### Formation energy, density of states near the Fermi level and mean nearest-neighbour distance of crystals of space group I4mm from calculation

I ran PBEsol calculations in VASP for 14 crystals of space group I4mm, and the table gives the formation energy, density of states near the Fermi level and mean nearest-neighbour distance that came out of them.

| crystal | formation energy (eV/atom) | DOS within 0.2 eV of the Fermi level (states/eV per atom) | mean nearest-neighbour distance (Å) |
|---|---|---|---|
| LaGa3Rh | -0.7140 | 0.60 | 2.60 |
| BaSrRuO4 | -2.1643 | 0.52 | 2.16 |
| AlCoCu | -0.2209 | 0.49 | 2.43 |
| LaNiPtSi2 | -0.9179 | 0.44 | 2.51 |
| TaSbS5 | -0.1479 | 0.42 | 2.35 |
| MoSiC | 0.3183 | 0.41 | 2.27 |
| AlGaInAs3 | -0.0948 | 0.34 | 2.53 |
| HfTiCu2Ge2 | -0.5283 | 0.33 | 2.55 |
| Ga4Bi3Sb | 0.0422 | 0.28 | 2.88 |
| CdSn4Te3S2 | -0.3083 | 0.20 | 2.87 |
| W2MoSi3Ge3 | -0.2843 | 0.18 | 2.61 |
| LaScCuO4 | -2.4835 | 0.17 | 1.98 |
| CeZnCuO4 | -1.8905 | 0.16 | 2.03 |
| Cd4PbSe2S3 | -0.4706 | 0.12 | 2.68 |

I find the highest density of states near the Fermi level for LaGa3Rh, 0.60 states/eV per atom, and the lowest for Cd4PbSe2S3, 0.12 states/eV per atom. If I sort the crystals by mean nearest-neighbour distance, the densities of states near the Fermi level show no clear pattern along the list. In mean nearest-neighbour distance, LaGa3Rh and W2MoSi3Ge3 are nearly twins (2.60 Å and 2.61 Å). In density of states near the Fermi level they are not, with 0.60 states/eV per atom for LaGa3Rh and 0.18 states/eV per atom for W2MoSi3Ge3.